# Calculated maximum gap near the Fermi level, outward shift of the neighbours and maximum shift of a host atom for point defects in crystals that contain phosphorus

The table below gives the maximum gap near the Fermi level, outward shift of the neighbours and maximum shift of a host atom of 9 point defects in crystals that contain phosphorus, calculated with PBEsol in Quantum ESPRESSO.

| crystal | crystal structure | defect | max. gap near the Fermi level (eV) | mean outward shift of neighbours (Å) | max. shift of a host atom (Å) |
|---|---|---|---|---|---|
| AlGa2P3 | P3m1 | P-on-Ga antisite (site 1 of 2), cell of 24 atoms | 0.23 | 0.0 | 0.141 |
| GaP | zinc blende | P-on-Ga antisite, cell of 32 atoms | 0.51 | 0.0 | 0.043 |
| Al2AsP | R3m | Al-on-P antisite, +4.5% biaxial strain in the (0001) plane, cell of 28 atoms | 0.54 | 0.2 | 0.241 |
| Al4Ga2As5P | P3m1 | Al vacancy (site 4 of 4), cell of 35 atoms | 0.59 | -0.2 | 0.273 |
| Al2In2PN3 | Pm | N vacancy (site 1 of 3), −2.4% biaxial strain in the (001) plane, cell of 31 atoms | 0.70 | 0.3 | 2.909 |
| Ga3InP4 | R3m | Ga vacancy (site 3 of 3), cell of 31 atoms | 0.92 | -0.1 | 0.253 |
| Al3As2P | I-4m2 | P vacancy, cell of 29 atoms | 0.99 | -0.2 | 0.227 |
| Ca3PI3 | I4_132 | P vacancy, cell of 27 atoms | 1.16 | 0.1 | 0.085 |
| YPO4 | I4_1/amd | Y vacancy, cell of 35 atoms | 5.77 | 0.1 | 0.085 |

Of the crystals listed, the N vacancy in Al2In2PN3 has the largest maximum shift of a host atom, at 2.909 Å, and the P-on-Ga antisite in GaP the smallest maximum shift of a host atom, at 0.043 Å. In this table the maximum gap near the Fermi level and the maximum shift of a host atom vary without any obvious connection to one another.